# Crystals of two elements: densities of states near the Fermi level

Using Quantum ESPRESSO with LDA, the densities of states near the Fermi level of 17 crystals of two elements were calculated, and they are listed in the following table. The calculations used crystal structures that had been relaxed beforehand with r2SCAN. The mean atomic mass was not calculated with the method above. It follows from the chemical formula.

| crystal | structure | DOS within 0.2 eV of the Fermi level (states/eV per atom) | mean atomic mass (u) |
|---|---|---|---|
| TiPd | Pmma | 1.20 | 77.1 |
| KS | NiAs type | 1.17 | 35.6 |
| Cr2N | P-31m | 1.04 | 39.3 |
| Fe2Se3 | R-3c | 0.72 | 69.7 |
| Cu3S2 | P4mm | 0.62 | 51.0 |
| Ta3Cr5 | P4/mmm | 0.61 | 100.4 |
| TiPd2 | Immm | 0.55 | 86.9 |
| ScS | rock salt | 0.54 | 38.5 |
| MnGa2 | P4/mmm | 0.51 | 64.8 |
| Pt2Ge | P6_3/mmc | 0.48 | 154.3 |
| Cu7Rh | P-6m2 | 0.41 | 68.5 |
| NbN | NiAs type | 0.32 | 53.5 |
| BeAu | P2_13 | 0.27 | 103.0 |
| ZrAl3 | I4/mmm | 0.27 | 43.0 |
| Hf3C2 | P6_3/mmc | 0.26 | 111.9 |
| Si7Sn3 | I-4m2 | 0.14 | 55.3 |
| HfB2 | P6/mmm | 0.10 | 66.7 |

Among these crystals, the density of states near the Fermi level is highest for TiPd (1.20 states/eV per atom) and lowest for HfB2 (0.10 states/eV per atom). The mean atomic mass does not follow the density of states near the Fermi level in any clear way for these crystals. Cu3S2 and Ta3Cr5 have nearly the same density of states near the Fermi level (0.62 states/eV per atom and 0.61 states/eV per atom) but clearly different mean atomic masses (51.0 u and 100.4 u).